The table lists effective hole mass and band gap for 6 crystals that contain titanium, calculated with optB88-vdW in SIESTA. The calculations start from structures that had previously been relaxed with r2SCAN.

| crystal | structure | hole mass (mₑ) | band gap (eV) |
|---|---|---|---|
| TiSi3O8 | P3m1 | 1.46 | 4.2 |
| TiSiSn2O8 | P3m1 | 2.78 | 2.9 |
| Lu4Ti3O12 | R-3 | 0.94 | 2.7 |
| HfTi3O8 | P-42m | 1.57 | 2.5 |
| SrTiAl2O6 | R32 | 1.32 | 1.9 |
| TiWO5 | Pm | 1.90 | 1.3 |

Of all the entries, TiSi3O8 reaches the largest band gap and TiWO5 the smallest, with 4.2 eV and 1.3 eV respectively. No clear connection between effective hole mass and band gap can be seen among these crystals.